For 14 crystals that contain potassium, we calculated the maximum zone-centre phonon frequency without LO shift and formation energy with SevenNet-l3i5+D3(BJ) in SevenNet, and the results are collected in the table below. Only the mean atomic mass is derived from the formula, not from the calculations.

```
crystal             max. phonon at Γ, no LO shift (cm⁻¹)  mean atomic mass (u)  formation energy (eV/atom)
KNbSe3 (R3m)                                      262.99                 73.78                       -0.77
K2CdBr2F2 (P4/mmm)                                347.61                 55.49                       -2.11
KNbS3 (R3m)                                       407.11                 45.64                       -1.06
KYI2F2 (R3m)                                      464.28                 69.97                       -2.59
KLaTi2O6 (Amm2)                                   740.20                 36.97                       -3.14
K4TaSbO6 (P3)                                     785.81                 46.26                       -1.97
KNaI2O8 (R-3m)                                    842.03                 36.99                       -0.78
KZr2AlO6 (Amm2)                                   846.08                 34.45                       -2.79
KLiTa2O6 (R3)                                     926.04                 50.39                       -2.69
K2CaH2Cl2 (P4/mmm)                               1206.63                 27.31                       -1.36
KN3 (R-3m)                                       2183.21                 20.28                       -0.29
KN3 (P4/mmm)                                     2201.17                 20.28                       -0.28
KPTeH2O3 (Cm)                                    2434.12                 30.96                       -1.39
KNaH2O2 (Pm)                                     3721.31                 16.02                       -1.36
```

KNaH2O2 shows the highest maximum zone-centre phonon frequency without LO shift in the set, 3721.31 cm⁻¹, and KNbSe3 the lowest, 262.99 cm⁻¹. With few exceptions, the maximum zone-centre phonon frequency without LO shift is lower where the mean atomic mass is higher. One departure from this trend involves KLiTa2O6 and KLaTi2O6: although the mean atomic mass of KLiTa2O6 is higher (50.39 u versus 36.97 u), its maximum zone-centre phonon frequency without LO shift, 926.04 cm⁻¹, is higher than that of KLaTi2O6, 740.20 cm⁻¹. A further exception is KPTeH2O3 compared with KN3 (R-3m): its mean atomic mass is higher (30.96 u against 20.28 u), yet its maximum zone-centre phonon frequency without LO shift is higher (2434.12 cm⁻¹ against 2183.21 cm⁻¹). The 3 crystals that contain hydrogen have a mean maximum zone-centre phonon frequency without LO shift of 2454.02 cm⁻¹, compared with 909.68 cm⁻¹ for the rest.